**Calculated lattice parameter a, density and net spin moment per atom of crystals of space group P6/mmm that contain germanium**

Calculations with PBE in GPAW 26.7.0 gave the lattice parameter a, density and net spin moment per atom of 11 crystals of space group P6/mmm that contain germanium, which are collected in this table. Unlike the other columns, the mean atomic mass followed directly from the chemical formula.

```
crystal	a (Å)	density (g/cm³)	net moment per atom (μB)	mean atomic mass (u)
YMn6Ge2Sn4	5.34	8.03	0.94	79.89
LuMn6Ge2Sn4	5.33	8.78	0.93	86.52
ScMn6Ge2Sn4	5.31	7.87	0.93	76.51
HfMn6Ge2Sn4	5.28	8.96	0.95	86.79
YMn6Ge6	5.18	7.50	0.89	65.72
ZrFe6Ge6	5.07	7.93	0.86	66.31
ScFe6Ge6	5.06	7.53	0.84	62.75
HfFe6Ge6	5.06	8.77	0.84	73.03
TiCo6Ge6	5.03	8.21	0.01	64.40
NbFe6Ge6	5.03	8.08	0.90	66.44
TiFe6Ge6	5.02	7.71	0.86	62.98
```

The calculated lattice parameter a was largest for YMn6Ge2Sn4 (5.34 Å) and smallest for TiFe6Ge6 (5.02 Å). The lattice parameter a tended to follow the mean atomic mass. Crystals whose mean atomic mass was higher generally showed a larger lattice parameter a. The tendency did not hold for HfFe6Ge6 and YMn6Ge6. HfFe6Ge6 had a mean atomic mass of 73.03 u and a lattice parameter a of 5.06 Å, while YMn6Ge6 had 65.72 u and 5.18 Å, so the higher mean atomic mass came with the smaller lattice parameter a. Another exception concerned HfMn6Ge2Sn4 and YMn6Ge2Sn4. Although HfMn6Ge2Sn4 had the higher mean atomic mass, at 86.79 u against 79.89 u, its lattice parameter a was smaller, at 5.28 Å against 5.34 Å for YMn6Ge2Sn4. A mean lattice parameter a of 5.31 Å was found for the 4 crystals that contain tin, compared with 5.06 Å for the remaining ones.